**Calculated band gap and mean nearest-neighbour distance for crystals of four elements**

I ran PBE calculations in the unnamed code for 14 crystals of four elements. The table gives their band gap and mean nearest-neighbour distance. Mean atomic mass needs no calculation here. The formula alone gives it.

| crystal | mean atomic mass (u) | band gap (eV) | mean nearest-neighbour distance (Å) |
|---|---|---|---|
| TiCo3Rh3W (P-4m2) | 89.7 | 0.000 | 2.592 |
| Al4Fe2CoNi (P4/mmm) | 42.2 | 0.000 | 2.472 |
| Zr2Ge2TeO (P4mm) | 78.6 | 0.000 | 2.636 |
| TiNbInC (P6_3mc) | 66.9 | 0.000 | 2.369 |
| BaMnPbAs (Imm2) | 118.6 | 0.000 | 2.928 |
| CrCd2NiPt2 (R3m) | 120.9 | 0.000 | 2.648 |
| Ni3Pd2Pt3Si4 (Pm) | 90.5 | 0.000 | 2.345 |
| SrVZnO4 (I4mm) | 38.3 | 0.000 | 1.930 |
| Zn3Cd4HgSe8 (Cm) | 92.4 | 0.429 | 2.557 |
| YSc3InN5 (R3m) | 40.9 | 0.539 | 2.296 |
| Cs2InTlCl6 (R3m) | 79.8 | 0.576 | 2.881 |
| AlInAsP (P3m1) | 61.9 | 0.646 | 2.500 |
| ZrTiZn2O6 (C2/m) | 36.6 | 2.282 | 1.957 |
| Li3Al2GaO6 (C2/m) | 20.0 | 4.959 | 1.983 |

The mean nearest-neighbour distance of BaMnPbAs is the largest here, 2.928 Å. The mean nearest-neighbour distance of SrVZnO4 is the smallest, 1.930 Å. Crystals with a larger mean nearest-neighbour distance mostly have a higher mean atomic mass as well. It is a tendency, not a strict rule.

Against this, Zr2Ge2TeO has a larger mean nearest-neighbour distance than Ni3Pd2Pt3Si4 (2.636 Å against 2.345 Å). Its mean atomic mass, 78.6 u, is lower than that of Ni3Pd2Pt3Si4, 90.5 u. Cs2InTlCl6 and Zn3Cd4HgSe8 also go against the tendency. With 2.881 Å against 2.557 Å, Cs2InTlCl6 has the larger mean nearest-neighbour distance. Its mean atomic mass of 79.8 u is still lower than the 92.4 u of Zn3Cd4HgSe8. With 2.636 Å and 2.648 Å, Zr2Ge2TeO and CrCd2NiPt2 are close in mean nearest-neighbour distance. In mean atomic mass they are not, at 78.6 u against 120.9 u. Measured band gaps are usually larger than those calculated with PBE.